The table below lists the Fermi velocity, density of states near the Fermi level and formation energy of 10 crystals that contain copper, calculated with PBE in SIESTA.

| crystal | structure | mean Fermi velocity (×10⁵ m/s) | DOS within 0.2 eV of the Fermi level (states/eV per atom) | formation energy (eV/atom) |
|---|---|---|---|---|
| CuPbO2 | P4/mmm | 4.084 | 0.4 | -0.7501 |
| CuBiO2 | P4mm | 5.159 | 0.2 | -0.6987 |
| LuInCu2 | Heusler | 7.184 | 0.4 | -0.2888 |
| La2InCu | P4/mmm | 2.584 | 1.1 | -0.2770 |
| CuPd2Sn | P-6m2 | 6.473 | 0.4 | -0.0755 |
| Ni2CuPt | P-6m2 | 2.453 | 1.4 | 0.0653 |
| TiCu | R-3m | 3.230 | 1.2 | 0.1076 |
| Cu2Ir | I4/mmm | 3.753 | 0.9 | 0.1374 |
| NiCuRu | P3m1 | 2.947 | 1.2 | 0.1741 |
| NiCuRu2 | R-3m | 3.056 | 1.3 | 0.2269 |

There is a general tendency for the density of states near the Fermi level to be higher when the formation energy is higher. Against this tendency, the density of states near the Fermi level of NiCuRu is lower than that of Ni2CuPt, 1.2 states/eV per atom as opposed to 1.4 states/eV per atom, even though NiCuRu has the higher formation energy of the two (0.1741 eV/atom as opposed to 0.0653 eV/atom). At 0.2269 eV/atom, NiCuRu2 has the highest formation energy in the table, and CuPbO2, at -0.7501 eV/atom, has the lowest.